**The formation energy, volume per atom and lattice parameter c of crystals of space group I-42d that contain sulfur from calculation**

Below are the formation energy, volume per atom and lattice parameter c of 8 crystals of space group I-42d that contain sulfur. They were calculated, not measured. The method was SevenNet-0, and the program was SevenNet 0.13.0. Unlike the other columns, the mean atomic mass is fixed by the formula.

\begin{tabular}{lrrrr}
\hline
crystal & mean atomic mass (u) & formation energy (eV/atom) & volume per atom (Å³) & c (Å) \\
\hline
InAgS2 & 71.70 & -0.439 & 25.363 & 11.4921 \\
GeS2 & 45.58 & -0.324 & 25.075 & 9.0476 \\
MnCdS2 & 57.87 & -0.610 & 23.949 & 11.5754 \\
SiS2 & 30.74 & -0.637 & 23.215 & 8.7214 \\
Ga2GeS & 61.03 & -0.309 & 22.877 & 11.2476 \\
CuInS2 & 60.62 & -0.494 & 21.679 & 11.2369 \\
LiGaS2 & 35.20 & -1.027 & 20.454 & 10.4903 \\
ZnBeS2 & 34.63 & -0.937 & 17.121 & 10.1965 \\
\hline
\end{tabular}

- The table shows a tendency. A higher mean atomic mass usually comes with a higher formation energy.
- CuInS2 does not fit this pattern when set beside GeS2. Its mean atomic mass is higher, 60.62 u against 45.58 u. Its formation energy is lower, -0.494 eV/atom against -0.324 eV/atom.
- LiGaS2 and SiS2 likewise contradict the tendency. Of the two, LiGaS2 has the higher mean atomic mass (35.20 u versus 30.74 u). The formation energy of LiGaS2 (-1.027 eV/atom) is still lower than that of SiS2 (-0.637 eV/atom).